## Results for films with (11-20) faces that contain sulfur: surface energy and work function

The table lists the surface energy and work function of 17 films with (11-20) faces that contain sulfur, calculated with r2SCAN in VASP 6.6.1.

| crystal | crystal structure | film | surface energy (J/m²) | work function (eV) |
|---|---|---|---|---|
| V2SiS2N2(11-20) | P-6m2 | 4.5 Å | 1.6 | 5.925 |
| ZnCuTeS(11-20) | R3m | 5.7 Å | 0.5 | 5.436 |
| NiS(11-20) | NiAs type | 5.1 Å | 0.6 | 5.243 |
| CrCuS2(11-20) | R3m | 3.5 Å | 0.6 | 5.079 |
| Cd2SeS(11-20) | R-3m | 5.9 Å | 0.8 | 5.031 |
| Cd4TeS3(11-20) | R-3m | 9.7 Å | 0.6 | 5.008 |
| Cd3SeS2(11-20) | P-3m1 | 5.8 Å | 0.8 | 4.988 |
| Pb2SeS(11-20) | R-3m | 6.5 Å | 0.6 | 4.362 |
| NaCu4S4(11-20) | P-3m1 | 3.8 Å | 0.4 | 4.307 |
| NbS(11-20) | NiAs type | 8.1 Å | 1.2 | 3.910 |
| Nb2CS(11-20) | P6_3/mmc | 4.9 Å | 1.9 | 3.909 |
| KCrS2(11-20) | R-3m | 3.6 Å | 0.4 | 3.463 |
| Zr2S(11-20) | CdI2 type | 10.6 Å | 1.8 | 3.273 |
| Zr2CS(11-20) | P6_3/mmc | 8.5 Å | 2.3 | 3.117 |
| Sc3S2(11-20) | R-3m | 3.6 Å | 1.2 | 3.101 |
| CsCrS2(11-20) | R-3m | 3.7 Å | 0.2 | 3.091 |
| Ba2Li2CS(11-20) | P-6m2 | 4.1 Å | 0.4 | 2.082 |

No clear connection between the surface energy and the work function can be read from this table.